# A table of maximum shift of a host atom and defect formation energy for point defects in crystals that contain gold

Below are the maximum shift of a host atom and defect formation energy of 14 point defects in crystals that contain gold, obtained from r2SCAN calculations in the unnamed code.

<table>
<tr><th>crystal</th><th>crystal structure</th><th>defect</th><th>max. shift of a host atom (Å)</th><th>defect formation energy (eV)</th></tr>
<tr><td>CuAuSn2</td><td>P-6m2</td><td>Cu-on-Au antisite, cell of 32 atoms</td><td>0.099</td><td>0.4</td></tr>
<tr><td>Sr2AlGa3Au4</td><td>P-4m2</td><td>Ga vacancy (5-fold site), cell of 29 atoms</td><td>0.330</td><td>1.2</td></tr>
<tr><td>Ag2Au7</td><td>P-31m</td><td>Ar interstitial, cell of 28 atoms</td><td>0.503</td><td>8.5</td></tr>
<tr><td>Cu2AuPd6Sn3</td><td>Pmmm</td><td>Cu-on-Sn antisite (next to 2 Au, 2 Cu and 8 Pd), cell of 24 atoms</td><td>0.202</td><td>0.5</td></tr>
<tr><td>SrGa2Au2</td><td>P4/nmm</td><td>Ga vacancy (5-fold site), cell of 29 atoms</td><td>0.340</td><td>1.1</td></tr>
<tr><td>K2AuBr4</td><td>P4/mmm</td><td>Br vacancy, cell of 27 atoms</td><td>0.381</td><td>1.2</td></tr>
<tr><td>Ag3Au</td><td>I4/mmm</td><td>Ag vacancy (site 1 of 2), cell of 31 atoms</td><td>0.056</td><td>0.8</td></tr>
<tr><td>Hf2Au</td><td>I4/mmm</td><td>H interstitial, −0.75% biaxial strain in the (001) plane, cell of 28 atoms</td><td>0.073</td><td>-0.5</td></tr>
<tr><td>LaAu</td><td>Cmcm</td><td>H interstitial, −0.5% biaxial strain in the (001) plane, cell of 25 atoms</td><td>0.237</td><td>-0.5</td></tr>
<tr><td>KAuS</td><td>Cmcm</td><td>S vacancy, cell of 23 atoms</td><td>0.383</td><td>2.5</td></tr>
<tr><td>Th3Au4</td><td>R-3</td><td>Au vacancy (site 3 of 3), cell of 27 atoms</td><td>0.391</td><td>2.1</td></tr>
<tr><td>Sc2Au2GeSn</td><td>P-4m2</td><td>Sn interstitial, cell of 25 atoms</td><td>2.614</td><td>2.6</td></tr>
<tr><td>ThAu2</td><td>P6/mmm</td><td>He interstitial, cell of 37 atoms</td><td>0.330</td><td>2.1</td></tr>
<tr><td>Tl2Au</td><td>I4/mcm</td><td>C interstitial, cell of 25 atoms</td><td>0.508</td><td>3.6</td></tr>
</table>

Ordered by defect formation energy, the crystals fall roughly into the same order of maximum shift of a host atom. The Ag vacancy in Ag3Au is an exception: its defect formation energy is higher than that of the H interstitial in LaAu (0.8 eV against -0.5 eV), yet its maximum shift of a host atom is smaller (0.056 Å against 0.237 Å). The Ar interstitial in Ag2Au7 and the Sn interstitial in Sc2Au2GeSn also break the trend: the defect formation energy of the Ar interstitial in Ag2Au7 is higher, at 8.5 eV compared with 2.6 eV, yet its maximum shift of a host atom is smaller, at 0.503 Å compared with 2.614 Å. Among these crystals, the maximum shift of a host atom is largest for the Sn interstitial in Sc2Au2GeSn (2.614 Å) and smallest for the Ag vacancy in Ag3Au (0.056 Å).